**Worked example on crystals of four elements: mean nearest-neighbour distance, Debye temperature and density**

The values in the table were not taken from experiment but calculated with rigid-ion Morse in LAMMPS 22 Jul 2025: they gave the mean nearest-neighbour distance, Debye temperature and density of 17 crystals of four elements.

```json
[
  {"crystal": "Ba4SiGe3O12", "structure": "P1", "mean nearest-neighbour distance (Å)": 1.8612, "elastic Debye temperature (K)": 249.28, "density (g/cm³)": 4.726},
  {"crystal": "Ba2SiGeO6", "structure": "P2_1", "mean nearest-neighbour distance (Å)": 1.8345, "elastic Debye temperature (K)": 260.75, "density (g/cm³)": 4.586},
  {"crystal": "Si6GeSnO16", "structure": "C2", "mean nearest-neighbour distance (Å)": 1.6140, "elastic Debye temperature (K)": 392.11, "density (g/cm³)": 2.873},
  {"crystal": "CaMgSn2O6", "structure": "R3", "mean nearest-neighbour distance (Å)": 2.0547, "elastic Debye temperature (K)": 504.37, "density (g/cm³)": 5.331},
  {"crystal": "TiGe4SnO12", "structure": "C2", "mean nearest-neighbour distance (Å)": 1.7373, "elastic Debye temperature (K)": 506.62, "density (g/cm³)": 4.496},
  {"crystal": "Ba2CaSn3O9", "structure": "Cmmm", "mean nearest-neighbour distance (Å)": 2.2052, "elastic Debye temperature (K)": 510.54, "density (g/cm³)": 6.598},
  {"crystal": "Sr2CaTi2O7", "structure": "I4mm", "mean nearest-neighbour distance (Å)": 2.0877, "elastic Debye temperature (K)": 554.97, "density (g/cm³)": 4.596},
  {"crystal": "ZrTiNi2O6", "structure": "R3", "mean nearest-neighbour distance (Å)": 1.9843, "elastic Debye temperature (K)": 557.85, "density (g/cm³)": 5.299},
  {"crystal": "Ba2CaTi3O9", "structure": "Cmmm", "mean nearest-neighbour distance (Å)": 2.1277, "elastic Debye temperature (K)": 581.27, "density (g/cm³)": 5.398},
  {"crystal": "Sr2ZrTiO6", "structure": "Fm-3m", "mean nearest-neighbour distance (Å)": 2.1472, "elastic Debye temperature (K)": 591.02, "density (g/cm³)": 5.183},
  {"crystal": "Mg3ZnSi4O12", "structure": "C2", "mean nearest-neighbour distance (Å)": 1.6782, "elastic Debye temperature (K)": 615.41, "density (g/cm³)": 3.319},
  {"crystal": "Sr4ZrTi3O12", "structure": "Im-3m", "mean nearest-neighbour distance (Å)": 2.1234, "elastic Debye temperature (K)": 617.31, "density (g/cm³)": 5.111},
  {"crystal": "SrZrAl2O6", "structure": "P4/mmm", "mean nearest-neighbour distance (Å)": 1.9900, "elastic Debye temperature (K)": 618.13, "density (g/cm³)": 5.367},
  {"crystal": "BaCa2Ti3O9", "structure": "Cmmm", "mean nearest-neighbour distance (Å)": 2.0938, "elastic Debye temperature (K)": 649.50, "density (g/cm³)": 4.710},
  {"crystal": "ZrTiAl4O10", "structure": "Amm2", "mean nearest-neighbour distance (Å)": 1.8348, "elastic Debye temperature (K)": 682.43, "density (g/cm³)": 3.952},
  {"crystal": "TiSiSn2O8", "structure": "P-1", "mean nearest-neighbour distance (Å)": 1.8964, "elastic Debye temperature (K)": 700.57, "density (g/cm³)": 5.752},
  {"crystal": "TiSiGe2O8", "structure": "Pmmn", "mean nearest-neighbour distance (Å)": 1.8640, "elastic Debye temperature (K)": 843.93, "density (g/cm³)": 5.144}
]
```

Comparing the columns for density and Debye temperature revealed no clear tendency in either direction.